## Calculated transverse speed of sound, elastic constant C11 and density of crystals that contain nitrogen

Calculated with r2SCAN in VASP, the transverse speed of sound, elastic constant C11 and density of 19 crystals that contain nitrogen are collected in the table below. From the formula alone follows the mean atomic mass, which is therefore not a calculated quantity.

```
crystal    structure  transverse speed of sound (km/s)  C11 (GPa)  density (g/cm³)  mean atomic mass (u)
TaN        NiAs type                              3.71      546.0            14.99                 97.48
Hf2TeN2        P-3m1                              2.74      265.4            10.48                102.52
Hf2SiN4       spinel                              4.21      467.1             9.13                 63.01
AlIn3N4        Pm-3m                              3.99      309.8             7.55                 53.43
MoN2        P6_3/mmc                              5.47      545.8             7.25                 41.32
SiSn2N4       spinel                              4.88      401.5             6.70                 45.93
ScInN2        P4/mmm                              4.44      395.7             6.43                 46.95
AlIn3N4         P3m1                              3.23      239.4             6.20                 53.43
In2AsN         P-4m2                              2.28      137.4             6.19                 79.64
Y3GaN4          R-3m                              3.35      301.3             6.12                 49.06
ScAlGaN3        P3m1                              5.34      483.2             5.23                 30.61
Y2AlInN4       P-4m2                              2.95      223.0             5.22                 46.96
Al2GaInN4      P-4m2                              4.39      361.8             5.17                 36.82
Sc2GaN3       I4/mmm                              5.35      421.1             5.12                 33.61
YScAlN3         P3m1                              4.99      375.4             4.92                 33.81
Sc3GaN4       P4/mmm                              5.61      425.3             4.90                 32.58
Sc2AlN3       I4/mmm                              6.38      452.6             4.17                 26.49
AlB2PN2         P3m1                              6.62      388.4             3.11                 17.93
AlNO4            I-4                              3.39      110.0             2.67                 17.50
```

At 546.0 GPa, the elastic constant C11 of TaN is the highest in the set. That of AlNO4, 110.0 GPa, is the lowest. The transverse speed of sound and the elastic constant C11 tend to rise together: crystals with a higher transverse speed of sound mostly show a higher elastic constant C11.

With a transverse speed of sound of 6.62 km/s, AlB2PN2 exceeds TaN (3.71 km/s) in this respect, yet the elastic constant C11 of AlB2PN2, 388.4 GPa, is lower than that of TaN, 546.0 GPa. Averaged over the 6 crystals that contain indium, the elastic constant C11 comes to 277.9 GPa. For the others the mean is 398.7 GPa. With a transverse speed of sound of 3.35 km/s for Y3GaN4 and 3.39 km/s for AlNO4, the two are almost alike in this respect, while their elastic constants C11 of 301.3 GPa and 110.0 GPa differ clearly.